Calculations with LDA, performed in GPAW, provide the volume per atom, minimum direct gap and formation energy of the 9 crystals that contain carbon tabulated below. The mean atomic mass in the table is not a calculated result but follows directly from the chemical formula.

<table>
<tr><th>crystal</th><th>volume per atom (Å³)</th><th>mean atomic mass (u)</th><th>minimum direct gap (eV)</th><th>formation energy (eV/atom)</th></tr>
<tr><td>SiSnC2 (P-6m2)</td><td>16.2</td><td>42.70</td><td>0.7</td><td>1.1020</td></tr>
<tr><td>BaCO3 (R32)</td><td>16.2</td><td>39.47</td><td>4.1</td><td>−2.4688</td></tr>
<tr><td>CaC2 (I4/mmm)</td><td>14.8</td><td>21.37</td><td>2.1</td><td>0.0988</td></tr>
<tr><td>BaCO3 (C2/m)</td><td>14.8</td><td>39.47</td><td>4.2</td><td>−2.5181</td></tr>
<tr><td>BaCO3 (P6_3/mmc)</td><td>13.0</td><td>39.47</td><td>4.0</td><td>−2.4728</td></tr>
<tr><td>ZrSiC2 (P6_3mc)</td><td>12.8</td><td>35.83</td><td>0.8</td><td>0.0235</td></tr>
<tr><td>GeSiC2 (P-4m2)</td><td>10.9</td><td>31.18</td><td>1.8</td><td>0.0716</td></tr>
<tr><td>TiSi4C5 (R3m)</td><td>10.7</td><td>22.03</td><td>1.5</td><td>−0.1720</td></tr>
<tr><td>SiC3 (P-4m2)</td><td>7.8</td><td>16.03</td><td>1.7</td><td>0.4257</td></tr>
</table>

For the rest of the table the mean volume per atom is 14.7 Å³, whereas for the 5 crystals that contain silicon it is 11.7 Å³. In general, the mean atomic mass is higher where the volume per atom is larger. The trend does not hold for all pairs. The volume per atom of CaC2 is larger than that of ZrSiC2 (14.8 Å³ against 12.8 Å³), but its mean atomic mass is lower (21.37 u against 35.83 u).